We ran PBE calculations in VASP on 14 crystals of space group P2/m, and the table shows the resulting density of states near the Fermi level and volume per atom. Note on the columns: the mean atomic mass follows from the formula alone and does not depend on the calculations.

```
crystal     mean atomic mass (u)  DOS within 0.2 eV of the Fermi level (states/eV per atom)  volume per atom (Å³)
CuAgAu2Sn4                130.02                                                       0.35                  22.6
ZrPtP2Cl2                  69.86                                                       0.30                  21.1
LaAlAu3Ge                 138.24                                                       0.40                  20.7
GaAl3As4                   56.29                                                       0.31                  19.0
AgAu5                     182.12                                                       0.27                  17.9
Zn3Ga3Pt4                 118.56                                                       0.37                  16.7
RuMo7                      96.59                                                       0.91                  15.6
Al5Co                      32.31                                                       0.38                  14.7
RhRu                      101.99                                                       1.12                  13.9
NiMo                       77.32                                                       0.89                  13.3
Al5Co2Ru3                  55.60                                                       0.64                  12.8
MnCo3                      57.93                                                       1.16                  11.5
HfTiNb2N4                  58.52                                                       0.42                  10.7
Ti2TaNbN4                  53.20                                                       0.44                  10.2
```

As a rule of thumb for this table, a higher density of states near the Fermi level goes along with a smaller volume per atom, though not in every case. The tendency does not hold for RuMo7 and HfTiNb2N4. Although the density of states near the Fermi level of RuMo7 is higher (0.91 states/eV per atom against 0.42 states/eV per atom), its volume per atom is larger than that of HfTiNb2N4 (15.6 Å³ against 10.7 Å³). Splitting the table helps here: the 3 crystals that contain gold reach a mean volume per atom of 20.4 Å³, and the remaining ones 14.5 Å³. Of all the crystals in the table, CuAgAu2Sn4 has the largest volume per atom at 22.6 Å³, while Ti2TaNbN4 has the smallest at 10.2 Å³.